### Formation energy, density of states near the Fermi level, density and volume per atom for a set of crystals of space group P-62m

The formation energy, density of states near the Fermi level, density and volume per atom in this table were calculated for 10 crystals of space group P-62m with PBEsol. The calculations were run in the unnamed code.

```
crystal	formation energy (eV/atom)	DOS within 0.2 eV of the Fermi level (states/eV per atom)	density (g/cm³)	volume per atom (Å³)
TiTaSi	-0.67	0.8	9.241	15.39
ThNiPb	-0.37	0.8	12.545	21.97
ThPtPb	-0.75	0.7	14.695	23.89
ThInIr	-0.75	0.7	13.519	22.07
ThZnIr	-0.70	0.7	13.643	19.86
TiGaNi	-0.60	0.6	7.263	13.43
ThInNi	-0.50	0.6	10.810	20.77
ThIrPb	-0.62	0.3	15.245	22.93
HfReSi	-0.82	0.3	14.066	15.46
ScAgGe	-0.64	0.2	6.992	17.85
```

- Among these crystals, ThIrPb has the highest density, at 15.245 g/cm³, and ScAgGe the lowest, at 6.992 g/cm³.
- Crystals with a larger volume per atom mostly also have a higher density.
- Not every pair follows the pattern. For ThNiPb and HfReSi, the volumes per atom are 21.97 Å³ and 15.46 Å³, so ThNiPb has the larger volume per atom, yet the densities are 12.545 g/cm³ and 14.066 g/cm³, and the density of ThNiPb is the lower one.
- ScAgGe and TiTaSi form a further exception. The volume per atom of ScAgGe is larger (17.85 Å³ versus 15.39 Å³), while its density (6.992 g/cm³) is lower than that of TiTaSi (9.241 g/cm³).
- Mean atomic mass divided by volume per atom gives the density. For mass in u and volume in Å³, a factor of 1.6605 yields g/cm³.